### Table of density, formation energy and mean nearest-neighbour distance for crystals that contain tantalum

For 14 crystals that contain tantalum, density, formation energy and mean nearest-neighbour distance were calculated with PET-OMat-S using UPET. The results are listed below.

```
crystal        structure  density (g/cm³)  formation energy (eV/atom)  mean nearest-neighbour distance (Å)
TaSi         zinc blende              7.2                       1.042                                 2.50
TiTa3               Cmmm             13.6                       0.035                                 2.85
Ta2W               P-3m1             17.3                      -0.055                                 2.80
Ta4V6SiPb          P-3m1             11.2                      -0.081                                 2.62
Ta2MoSi6            Immm              8.0                      -0.423                                 2.65
Ti3TaSi6Ge2           C2              6.0                      -0.478                                 2.57
HfTaRu4Si4        P4/mmm              9.5                      -0.529                                 2.47
TaMnP             P4/nmm             11.1                      -0.729                                 2.43
TaIrSi              Pnma             14.9                      -0.813                                 2.50
TaNb2AsP2             Cm              8.4                      -0.843                                 2.56
ZrTa2N3            P-6m2             12.0                      -1.071                                 2.25
TaNb2VN4            Pmm2              9.4                      -1.149                                 2.18
Ta3Nb5N8            P3m1             10.5                      -1.166                                 2.24
Ta4VN5             P-6m2             13.3                      -1.172                                 2.20
```

Mean nearest-neighbour distance and formation energy tend to rise together: where mean nearest-neighbour distance is larger, formation energy is usually higher. Ta2MoSi6 and TaSi run against this tendency. Ta2MoSi6 has the larger mean nearest-neighbour distance, 2.65 Å against 2.50 Å, yet its formation energy is lower: -0.423 eV/atom against 1.042 eV/atom. Values of formation energy range from -1.172 eV/atom for Ta4VN5 to 1.042 eV/atom for TaSi. Mean formation energy is -1.139 eV/atom for the 4 crystals that contain nitrogen and -0.287 eV/atom for the rest.

Whether each of these crystals can actually be made is not settled by calculations of this kind. Some of them exist only on paper.